# Crystals of space group P2/m: formation energy, density and mean nearest-neighbour distance

Calculations with PBE, run in VASP 6.6.1, supply the formation energy, density and mean nearest-neighbour distance of the 7 crystals of space group P2/m in the table. The mean atomic mass in the table follows from the formula and not from the calculations.

```json
[
  {"crystal": "Sr5SbP2O12", "formation energy (eV/atom)": -2.325, "density (g/cm³)": 5.28, "mean nearest-neighbour distance (Å)": 1.97, "mean atomic mass (u)": 40.7},
  {"crystal": "HfNb2N3", "formation energy (eV/atom)": -1.261, "density (g/cm³)": 10.14, "mean nearest-neighbour distance (Å)": 2.21, "mean atomic mass (u)": 67.7},
  {"crystal": "RhIr3O8", "formation energy (eV/atom)": -0.819, "density (g/cm³)": 10.26, "mean nearest-neighbour distance (Å)": 1.97, "mean atomic mass (u)": 67.3},
  {"crystal": "Pb6Se5S", "formation energy (eV/atom)": -0.564, "density (g/cm³)": 7.82, "mean nearest-neighbour distance (Å)": 3.07, "mean atomic mass (u)": 139.2},
  {"crystal": "Sn6Se5S", "formation energy (eV/atom)": -0.426, "density (g/cm³)": 5.76, "mean nearest-neighbour distance (Å)": 3.00, "mean atomic mass (u)": 94.9},
  {"crystal": "Ge6Se5S", "formation energy (eV/atom)": -0.207, "density (g/cm³)": 5.36, "mean nearest-neighbour distance (Å)": 2.80, "mean atomic mass (u)": 71.9},
  {"crystal": "Si3Ge", "formation energy (eV/atom)": 0.015, "density (g/cm³)": 3.08, "mean nearest-neighbour distance (Å)": 2.37, "mean atomic mass (u)": 39.2}
]
```

- The table shows a tendency for the mean atomic mass to increase along with the mean nearest-neighbour distance.
- One exception involves Si3Ge and RhIr3O8. Although Si3Ge has the larger mean nearest-neighbour distance, with 2.37 Å against 1.97 Å, its mean atomic mass of 39.2 u is lower than that of RhIr3O8, 67.3 u.
- Replacing one element by the next in its group raises the mean nearest-neighbour distance each time: Ge6Se5S 2.80 Å, Sn6Se5S 3.00 Å, Pb6Se5S 3.07 Å.